The calculations used PET-OMat-S as implemented in UPET. They were carried out for 18 crystals of space group P3m1 that contain selenium. The table gives the resulting density and volume per atom. The mean atomic mass was taken from the formula. The calculations do not affect it.

| crystal | mean atomic mass (u) | density (g/cm³) | volume per atom (Å³) |
|---|---|---|---|
| Mg4Te3Se | 69.9 | 3.567 | 32.524 |
| Cd3Se2S | 87.9 | 5.098 | 28.624 |
| NaCu4Se2S2 | 55.5 | 5.023 | 18.337 |
| Cu3TeSe2 | 79.4 | 6.168 | 21.367 |
| Mg3HgSeS3 | 56.1 | 3.730 | 24.968 |
| Cd6Se5S | 91.8 | 5.209 | 29.261 |
| Zn4SeS3 | 54.6 | 4.308 | 21.039 |
| Cd3TeSe2 | 103.8 | 5.389 | 31.982 |
| Zn3Se2S | 64.4 | 4.756 | 22.472 |
| Cd8Te3Se5 | 104.8 | 5.397 | 32.250 |
| CuSbSe2 | 85.8 | 5.356 | 26.603 |
| Mg6Te2SeS3 | 48.0 | 2.934 | 27.178 |
| MgZn3Se2S2 | 55.3 | 4.055 | 22.649 |
| MnCdSe2 | 81.3 | 4.863 | 27.770 |
| Mg2Cd2HgSe5 | 86.9 | 4.992 | 28.904 |
| NaLiSeS | 35.2 | 2.740 | 21.356 |
| Hg3Se2S | 132.0 | 7.417 | 29.546 |
| MgCd2Hg3Se6 | 110.4 | 6.144 | 29.835 |

Sorted by volume per atom, the table starts with NaCu4Se2S2 at 18.337 Å³. It ends with Mg4Te3Se at 32.524 Å³. Where the mean atomic mass is higher, the volume per atom is mostly larger too. An exception appears with Cd3Se2S and Mg4Te3Se. With 87.9 u, Cd3Se2S has the higher mean atomic mass, while Mg4Te3Se has 69.9 u. The volume per atom of Cd3Se2S, 28.624 Å³, is smaller than the 32.524 Å³ of Mg4Te3Se.